For 14 crystals of three elements, the densities of states near the Fermi level were calculated with PBEsol+D3(BJ) using VASP, and the results are given below. These calculations were performed on structures that had already been relaxed at the PBEsol level. Unlike the other columns, the mean atomic mass is determined by the composition alone and does not come from the calculations.

\begin{tabular}{lrrr}
\hline
crystal & structure & DOS within 0.2 eV of the Fermi level (states/eV per atom) & mean atomic mass (u) \\
\hline
InB2P3 & Imm2 & 0.057 & 38.2 \\
InCu3O2 & R-3m & 0.076 & 56.2 \\
Sr2CuO3 & Immm & 0.117 & 47.8 \\
SiGe2Pb & R3m & 0.140 & 95.1 \\
Cd2NF & R-3m & 0.158 & 64.5 \\
In2AsN & P3m1 & 0.192 & 79.6 \\
In2Ag3Au & P-6m2 & 0.229 & 125.0 \\
SrAl2Ga2 & Imm2 & 0.231 & 56.2 \\
BaAl2Ga2 & Imm2 & 0.252 & 66.1 \\
ZnSnTe2 & R-3m & 0.323 & 109.8 \\
CuAu3Sn4 & C2/m & 0.324 & 141.2 \\
In2SbN & R3m & 0.362 & 91.4 \\
GaInSb2 & Cm & 0.393 & 107.0 \\
In2TeS & R-3m & 0.471 & 97.3 \\
\hline
\end{tabular}

At the upper end of the range of density of states near the Fermi level lies In2TeS with 0.471 states/eV per atom. At the lower end lies InB2P3 with 0.057 states/eV per atom. In general, a higher mean atomic mass goes with a higher density of states near the Fermi level in this table, although the relation does not hold for every pair. An exception to this tendency is In2Ag3Au: its mean atomic mass is higher than that of In2SbN (125.0 u against 91.4 u), yet its density of states near the Fermi level is lower (0.229 states/eV per atom against 0.362 states/eV per atom).